### Results for crystals that contain oxygen: elastic constant C11, elastic constant C12, shear modulus and mean nearest-neighbour distance

The values below were calculated, not measured. They cover elastic constant C11, elastic constant C12, shear modulus and mean nearest-neighbour distance for 12 crystals that contain oxygen and were obtained with HSE06 in the unnamed code.

```
crystal           structure  C11 (GPa)  C12 (GPa)  shear modulus (GPa)  mean nearest-neighbour distance (Å)
BaTiO3     cubic perovskite        321        118                  122                                 2.15
LiTaO3     cubic perovskite        496         81                  116                                 2.12
CeO2               fluorite        402        112                   83                                 2.34
SnO2               fluorite        577         70                   66                                 2.19
CdBiO3                   R3        207        121                   38                                 2.16
TaAgO3     cubic perovskite        464        108                  105                                 2.14
KTaO3      cubic perovskite        466         85                  137                                 2.16
Cd2BiSbO6                R3        222        129                   41                                 2.08
CaGeO3     cubic perovskite        361        129                  135                                 2.02
BaGeO3     cubic perovskite        286        123                  125                                 2.11
SrGeO3     cubic perovskite        335        125                  136                                 2.06
SrTiO3                  R3m        309         97                   67                                 2.05
```

The series CaGeO3 129 GPa, SrGeO3 125 GPa, BaGeO3 123 GPa replaced one element by the next in its group, and each step lowered the elastic constant C12. On the whole, a higher elastic constant C11 went with a lower elastic constant C12 in this table. Against this tendency, CaGeO3 had a higher elastic constant C11 than CdBiO3 (361 GPa and 207 GPa) but a higher elastic constant C12 (129 GPa and 121 GPa). The 3 crystals that contain germanium had a mean elastic constant C12 of 126 GPa, the others one of 102 GPa.